We report here the maximum zone-centre phonon frequency without LO shift, volume per atom and elastic constant C11 of 12 crystals of four elements, as calculated at the PET-MAD-S 1.6 level in UPET. The mean atomic mass given in the table is derived from the composition alone and is not a result of the calculations.

| crystal | max. phonon at Γ, no LO shift (cm⁻¹) | mean atomic mass (u) | volume per atom (Å³) | C11 (GPa) |
|---|---|---|---|---|
| BaMgCl2F2 (R-3m) | 343.6 | 45 | 22.28 | 6.18 |
| K6NbPSe8 (R3) | 414.2 | 62 | 31.91 | 22.62 |
| Na8Li3InPb4 (P-6m2) | 257.3 | 72 | 28.60 | 27.75 |
| BaSn2AsP (P4mm) | 226.4 | 96 | 35.00 | 50.79 |
| AlGaHgSe4 (I-4) | 366.2 | 88 | 26.19 | 54.57 |
| Mg2BeCd4Se7 (R3m) | 534.1 | 76 | 26.41 | 72.65 |
| Al5SbAs3P (R3m) | 433.9 | 51 | 23.65 | 119.92 |
| Ti3Al2Mo3C4 (P-3m1) | 634.1 | 44 | 12.42 | 281.05 |
| HfCd2GeO6 (R3) | 679.3 | 57 | 12.16 | 301.16 |
| Nb4Al2CN (P-3m1) | 628.2 | 56 | 14.28 | 313.94 |
| Zr2HfAl2N5 (R-3m) | 718.5 | 48 | 10.60 | 395.25 |
| NbW2CN2 (P-6m2) | 549.4 | 83 | 10.53 | 469.19 |

At 469.19 GPa, the elastic constant C11 of NbW2CN2 is the highest in the set. The lowest value, 6.18 GPa, belongs to BaMgCl2F2. The elastic constant C11 and the maximum zone-centre phonon frequency without LO shift broadly increase together across the table. This tendency is not without exceptions. NbW2CN2 has a higher elastic constant C11 than HfCd2GeO6 (469.19 GPa against 301.16 GPa), yet its maximum zone-centre phonon frequency without LO shift is lower (549.4 cm⁻¹ against 679.3 cm⁻¹). Crystals that contain nitrogen, of which there are 3, show a mean elastic constant C11 of 392.79 GPa, against 104.08 GPa for the rest of the table.